Table of heat capacity at 300 K, linear thermal expansion coefficient at 300 K, entropy at 298 K and bulk modulus for crystals that contain titanium

For each of 10 crystals that contain titanium, the following table gives the heat capacity at 300 K, linear thermal expansion coefficient at 300 K, entropy at 298 K and bulk modulus as calculated with PBEsol in VASP.

```
crystal   structure  isobaric heat capacity at 300 K (J/(K·mol of atoms))  linear thermal expansion at 300 K (×10⁻⁶/K)  entropy at 298 K (J/(K·mol of atoms))  bulk modulus (GPa)
Sc2TiB6        R-3m                                                    16                                            5                                   10.4               219.5
Hf3TiC4       Pm-3m                                                    19                                            6                                   18.0               254.3
CaTiO3          R-3                                                    19                                            7                                   17.9               147.6
TiSi           Cmcm                                                    21                                            8                                   20.2               154.9
TiTaAl6        Cmmm                                                    22                                            9                                   23.2               125.7
TiOs      CsCl type                                                    23                                            6                                   27.5               270.4
TiTaRh6       Fm-3m                                                    24                                            8                                   31.0               277.6
TiGaNi2     Heusler                                                    24                                           12                                   32.3               186.1
TiTaMo2     Heusler                                                    24                                            7                                   32.2               215.0
Zr3Ti    Cu3Au type                                                    25                                            8                                   41.5               100.2
```

The lowest entropy at 298 K is found for Sc2TiB6 (10.4 J/(K·mol of atoms)), the highest entropy at 298 K for Zr3Ti (41.5 J/(K·mol of atoms)). There is a general tendency for the heat capacity at 300 K to be higher where the entropy at 298 K is higher.